### Calculated bulk modulus and elastic constant C11 of crystals that contain sulfur

The table lists the bulk modulus and elastic constant C11 of 14 crystals that contain sulfur. All values were calculated with PBEsol in VASP 6.6.1.

```
crystal    structure  bulk modulus (GPa)  C11 (GPa)
Tl2TeS4         I4/m               17.03      38.87
TlCdSbS          R3m               43.75      68.05
Cd3TeSeS        P3m1               49.79      73.26
CaSn3S4        Pm-3m               61.81     149.64
MgZn2Se2S      I-4m2               62.51     103.09
WTeS           F-43m               68.10      77.60
CaYAsS        P4/mmm               71.57     132.03
GaTlCu2S4      I-42m               75.92      99.11
TiSiS4      I4_1/amd               92.73     151.38
AlCdS2F       P4/mmm               99.14     166.41
AlGaS3           R3c               99.17     170.98
YNbSN2         P-6m2              160.59     256.38
CoS        rock salt              176.23     321.78
RuS2            Pa-3              197.30     448.45
```

RuS2 has the highest bulk modulus, at 197.30 GPa, and Tl2TeS4 the lowest, at 17.03 GPa. In general, a higher bulk modulus goes with a higher elastic constant C11, with some exceptions.

GaTlCu2S4 and CaSn3S4 go against this tendency. The bulk modulus of GaTlCu2S4 is higher (75.92 GPa against 61.81 GPa), yet its elastic constant C11 is lower (99.11 GPa against 149.64 GPa). Averaged over the 3 crystals that contain tellurium, the bulk modulus is 44.97 GPa. The other crystals average 103.70 GPa.